# Point defects in crystals that contain carbon compared by gap between filled and empty levels and defect formation energy

This table covers 8 point defects in crystals that contain carbon. Its columns hold the gap between filled and empty levels and defect formation energy, which we obtain from PBE calculations in the unnamed code.

| crystal | crystal structure | defect | gap between filled and empty levels (eV) | defect formation energy (eV) |
|---|---|---|---|---|
| Si4SnC5 | P3m1 | Si-on-Sn antisite, cell of 40 atoms | 1.0 | -3.162 |
| GeC7 | P-43m | H interstitial, cell of 65 atoms | 0.6 | 2.179 |
| MnCO3 | R-3c | O interstitial, cell of 41 atoms | 1.8 | 2.470 |
| GeC | wurtzite | H interstitial, cell of 49 atoms | 0.2 | 2.862 |
| SiC | zinc blende | C vacancy, cell of 53 atoms | 0.0 | 3.892 |
| ScGa3C3 | P6_3/mmc | Ga-on-Sc antisite, cell of 56 atoms | 0.0 | 4.331 |
| C | diamond | H interstitial, cell of 33 atoms | 0.2 | 5.034 |
| SiSnC2 | P6_3mc | Si interstitial, cell of 33 atoms | 0.0 | 6.221 |

The defect formation energy is highest for the Si interstitial in SiSnC2 and lowest for the Si-on-Sn antisite in Si4SnC5: 6.221 eV against -3.162 eV. The gap between filled and empty levels and the defect formation energy mostly move in opposite directions in this table. The H interstitial in C and the C vacancy in SiC break the tendency. The gap between filled and empty levels is larger for the H interstitial in C (0.2 eV, against 0.0 eV), while the defect formation energy is higher for the H interstitial in C (5.034 eV, against 3.892 eV). The defects are neutral, and their energies refer to atoms exchanged with the pure elements.